### Table of distance to the site's neighbours, change in volume per atom and substitution energy for silicon-doped crystals

This exercise uses 7 silicon-doped crystals. Their distance to the site's neighbours, change in volume per atom and substitution energy come from calculations with PBEsol in the unnamed code.

| crystal | crystal structure | defect | mean distance to neighbours (Å) | change in volume (%) | substitution energy (eV) |
|---|---|---|---|---|---|
| KInP2S7 | C2 | Si-doped, cell of 33 atoms | 2.136 | 0.313 | -0.19 |
| Cu3AsS4 | I-42m | Si-doped, cell of 32 atoms | 2.163 | -1.221 | -1.98 |
| Nb2C | CdI2 type | Si-doped, cell of 27 atoms | 2.362 | 3.006 | 3.00 |
| Ga6Sb3As2P | Cm | Si-doped, cell of 24 atoms | 2.397 | -2.777 | 0.45 |
| AlB2 | P6/mmm | Si-doped, cell of 24 atoms | 2.397 | 0.688 | 1.73 |
| FeCo | CsCl type | Si-doped, cell of 32 atoms | 2.414 | -0.519 | -1.39 |
| V2GaC | P6_3/mmc | Si-doped, cell of 32 atoms | 2.762 | -0.671 | -0.15 |

The distance to the site's neighbours ranges from 2.136 Å for Si-doped KInP2S7 to 2.762 Å for Si-doped V2GaC. The distance to the site's neighbours and the change in volume per atom show no clear relation in this table.

The energies below are for neutral defects, with atoms exchanged with the pure elements.